Calculated maximum zone-centre phonon frequency without LO shift, formation energy and mean nearest-neighbour distance of crystals that contain lead

This table holds calculated maximum zone-centre phonon frequency without LO shift, formation energy and mean nearest-neighbour distance for 16 crystals that contain lead. The calculations were done in UPET at the PET-OMat-S+D3(BJ) level.

| crystal | max. phonon at Γ, no LO shift (cm⁻¹) | formation energy (eV/atom) | mean nearest-neighbour distance (Å) |
|---|---|---|---|
| Cu2SiPbSe4 (I-4) | 365 | −0.1950 | 2.421 |
| TiPbCl6 (R3) | 316 | −1.6760 | 2.414 |
| TiCu2PbSe4 (I-4) | 313 | −0.4166 | 2.472 |
| SnPbCl6 (R3) | 286 | −1.3253 | 2.522 |
| GePbAs2 (R3m) | 281 | 0.1503 | 2.531 |
| HgPbS2 (P3m1) | 258 | −0.1999 | 2.596 |
| Rb2SnPbCl6 (P4/mmm) | 247 | −1.6882 | 3.008 |
| HgPb3SeS3 (Pm) | 244 | −0.3781 | 2.730 |
| TiPbBr6 (R3) | 232 | −1.3396 | 2.579 |
| Zn3Pb3Te5S (P3m1) | 228 | −0.2770 | 2.743 |
| BaPb2P2 (P-3m1) | 226 | −0.3441 | 2.861 |
| SnPbBr6 (R3) | 196 | −1.0417 | 2.697 |
| SrPbAsBr (Pmm2) | 177 | −0.8415 | 2.873 |
| CsNaPb2Br6 (P4/mmm) | 152 | −1.3685 | 3.215 |
| HgPbTe2 (P3m1) | 136 | −0.0461 | 2.897 |
| CsRbPb2I6 (Pmn2_1) | 119 | −1.3119 | 3.306 |

Crystals with a larger mean nearest-neighbour distance mostly have a lower maximum zone-centre phonon frequency without LO shift. One exception is Rb2SnPbCl6. Its mean nearest-neighbour distance is larger than that of SnPbBr6 (3.008 Å against 2.697 Å), and still its maximum zone-centre phonon frequency without LO shift, at 247 cm⁻¹, is higher than that of SnPbBr6, at 196 cm⁻¹. The mean nearest-neighbour distance ranges from 2.414 Å for TiPbCl6 to 3.306 Å for CsRbPb2I6.